Here are outward shift of the neighbours and maximum gap near the Fermi level for 9 oxygen vacancies in crystals that contain oxygen. None of these are measured. They were calculated with PBEsol in the unnamed plane-wave code.

| crystal | crystal structure | defect | mean outward shift of neighbours (Å) | max. gap near the Fermi level (eV) |
|---|---|---|---|---|
| WMoO6 | P4/nmm | O vacancy (next to 1 Mo), cell of 31 atoms | 0.6 | 0.32 |
| ScAl3O6 | Cm | O vacancy (next to 3 Al and 1 Sc), cell of 29 atoms | −0.1 | 2.07 |
| Nb2O5 | – | O vacancy (site 1 of 5), sheet, cell of 27 atoms | 0.0 | 2.18 |
| SnSiO4 | P2 | O vacancy (site 4 of 6), cell of 35 atoms | −0.2 | 2.29 |
| Sr3TaGa3Si2O14 | P321 | O vacancy (next to 1 Ga and 1 Ta), cell of 45 atoms | −0.1 | 2.55 |
| ZrO2 | P4_2/nmc | O vacancy, cell of 23 atoms | 0.0 | 2.82 |
| Si3SnO8 | C2/m | O vacancy (next to 2 Si and 1 Sn), cell of 47 atoms | −0.1 | 3.24 |
| Si3GeO8 | Cmmm | O vacancy (site 3 of 3), cell of 23 atoms | −0.2 | 3.53 |
| SiO2 | Ima2 | O vacancy (site 3 of 3), cell of 47 atoms | −0.4 | 5.25 |

Compare maximum gap near the Fermi level and outward shift of the neighbours. In most cases, the crystal with the larger maximum gap near the Fermi level has the smaller outward shift of the neighbours. The O vacancy in ZrO2 and the O vacancy in ScAl3O6 are one exception. The maximum gap near the Fermi level of the O vacancy in ZrO2 is larger (2.82 eV against 2.07 eV). But its outward shift of the neighbours is larger (0.0 Å against −0.1 Å). 5 crystals here contain silicon. Their mean maximum gap near the Fermi level is 3.37 eV. For the others, it is 1.85 eV.